This report covers 8 point defects in crystals that contain sulfur. For each of them I calculated the substitution energy and maximum gap near the Fermi level with PBE in SIESTA, and the table gives the values.

| crystal | crystal structure | defect | substitution energy (eV) | max. gap near the Fermi level (eV) |
|---|---|---|---|---|
| CdZnS2 | P-4m2 | In-doped, −1.5% biaxial strain in the (001) plane, cell of 32 atoms | 1.164 | 1.33 |
| Pb4SeS3 | R-3m | As-doped, cell of 32 atoms | 1.821 | 0.30 |
| BPS4 | I-4 | Hg-doped, cell of 30 atoms | 1.769 | 2.09 |
| Ge3TeSeS | Cm | Bi-doped, −1.5% biaxial strain in the (11-20) plane, cell of 24 atoms | 0.716 | 0.21 |
| Zn6SeS5 | P3m1 | Cd-doped, cell of 36 atoms | 0.435 | 1.68 |
| TaCu3S4 | P-43m | Sb-doped, cell of 32 atoms | 2.585 | 1.58 |
| Cd3Se2S | R3 | P-doped, cell of 24 atoms | 2.254 | 0.71 |
| Pb2SeS | R-3m | As-doped, cell of 28 atoms | 1.581 | 0.43 |

In this table, the substitution energy and the maximum gap near the Fermi level show no clear connection. I treat the defects as neutral, with energies for atoms exchanged with the pure elements.